**Band gap, heat capacity at 300 K and elastic constant C11 across a set of crystals with the rock-salt structure that contain selenium**

We start from 7 crystals with the rock-salt structure that contain selenium. For each of them the table gives the band gap, heat capacity at 300 K and elastic constant C11, calculated at the PBEsol level with Quantum ESPRESSO 7.5.

```
crystal  band gap (eV)  isobaric heat capacity at 300 K (J/(K·mol of atoms))  C11 (GPa)
CaSe              1.87                                                 24.24     120.39
SrSe              2.04                                                 24.71     106.99
SnSe              0.00                                                 25.53     147.85
ScSe              0.00                                                 24.57     225.84
MgSe              1.77                                                 24.11     127.22
LaSe              0.00                                                 24.89     196.09
BaSe              1.82                                                 24.92      93.52
```

Do not expect a monotonic trend everywhere: in MgSe 1.77 eV, CaSe 1.87 eV, SrSe 2.04 eV, BaSe 1.82 eV, the band gap changes direction along the group. In most cases, the crystal with the larger band gap has the lower elastic constant C11. Compare CaSe with BaSe. Although CaSe has the larger band gap of the two (1.87 eV against 1.82 eV), its elastic constant C11 of 120.39 GPa is higher than the 93.52 GPa of BaSe.